Here are 14 crystals that contain cadmium with their mean nearest-neighbour distance, density and minimum direct gap. The values come from HSE06 calculations run in VASP 6.6.1. One caveat: these calculations say nothing about whether every crystal here can be made, and some are known only on paper.

| crystal | mean nearest-neighbour distance (Å) | density (g/cm³) | minimum direct gap (eV) |
|---|---|---|---|
| CdO (rock salt) | 2.361 | 8.1 | 2.2 |
| CdGeN2 (I-42d) | 1.961 | 6.8 | 2.1 |
| Ba3CdO4 (Amm2) | 2.462 | 6.1 | 1.6 |
| CdSiO3 (R-3) | 1.865 | 6.0 | 4.3 |
| CdAg2SnTe4 (I-42m) | 2.794 | 5.8 | 0.6 |
| InCd2CuSe4 (I-42m) | 2.534 | 5.5 | 1.1 |
| Cd2HgC3N6 (C2/m) | 1.521 | 5.5 | 2.7 |
| Ga2CdGeAs4 (I-42m) | 2.469 | 5.4 | 0.8 |
| Be2Cd3Se4S (I-4m2) | 2.437 | 5.1 | 2.0 |
| AlCdAsSe (R3m) | 2.485 | 4.8 | 2.0 |
| LiCdAgSiSe4 (I-4) | 2.410 | 4.8 | 2.3 |
| NaInCd2Se4 (I-42m) | 2.642 | 4.7 | 1.9 |
| CdS (P4_2/mnm) | 2.522 | 4.5 | 2.3 |
| CdZnS2 (I-42d) | 2.402 | 4.5 | 2.6 |

There is a rough inverse trend. A larger mean nearest-neighbour distance usually comes with a smaller minimum direct gap. Compare CdS and Be2Cd3Se4S: CdS has a mean nearest-neighbour distance of 2.522 Å and Be2Cd3Se4S one of 2.437 Å, so CdS has the larger mean nearest-neighbour distance. Its minimum direct gap is larger, though: 2.3 eV for CdS, 2.0 eV for Be2Cd3Se4S. The 3 crystals that contain oxygen have a mean minimum direct gap of 2.7 eV, the others one of 1.9 eV.